Computed net spin moments per atom of selected crystals of space group P4/mmm

For 10 crystals of space group P4/mmm, the net spin moments per atom given here were calculated with WC, using FLEUR. Structural relaxation had been done earlier, with PBE. The mean atomic mass is not a result of the calculations but follows directly from the formula.

```
crystal,mean atomic mass (u),net moment per atom (μB)
Fe8Co7Pt,65.90,2.2
Mn6FeNi7,56.88,2.1
Fe2NiRh,68.32,1.9
FeCo6Pt7,126.79,1.2
MnNi9Pt2,81.11,0.8
Co2NiCu3,61.20,0.6
Ti2Co5NiMo2,64.10,0.6
Ni9PtRu2,77.12,0.6
CoRu,80.00,0.4
MnCr2Fe,53.69,0.0
```

At 2.2 μB, the net spin moment per atom of Fe8Co7Pt is the largest listed here. The smallest value, 0.0 μB, is that of MnCr2Fe. In this table, the net spin moment per atom and the mean atomic mass show no clear relation to each other. Averaged over the 5 crystals that contain iron, the net spin moment per atom is 1.5 μB, compared with 0.6 μB for the rest.